Here we have 13 crystals of space group P3m1. For each one, the elastic constant C13, mean nearest-neighbour distance and elastic constant C12 were calculated with MACE-MPA-0 in MACE.

```
crystal	C13 (GPa)	mean nearest-neighbour distance (Å)	C12 (GPa)
Li6In5Cd	12	2.916	23
Mn2HgS3	24	2.471	33
YGaBi2	25	2.872	22
Zn3PbS4	26	2.416	40
Mg3HgTe2SeS	26	2.648	33
Si20Sn3C	42	2.312	52
ZnBeS2	43	2.176	54
Al2GaSbP2	44	2.422	51
InCuPd	72	2.662	101
ZrSi4Ge2C3	74	2.121	100
Hf2SnPb3O9	77	2.136	94
TiAlNi	81	2.550	72
Ni2Pt2MoSi4	127	2.382	151
```

Now compare the elastic constant C12 with the elastic constant C13. Crystals whose elastic constant C12 is higher mostly have a higher elastic constant C13 too. This is a tendency, not a strict rule. Not every pair follows this. For InCuPd, the elastic constant C12 is 101 GPa, above the 72 GPa of TiAlNi. But the elastic constant C13 of InCuPd is 72 GPa, which is lower than the 81 GPa of TiAlNi.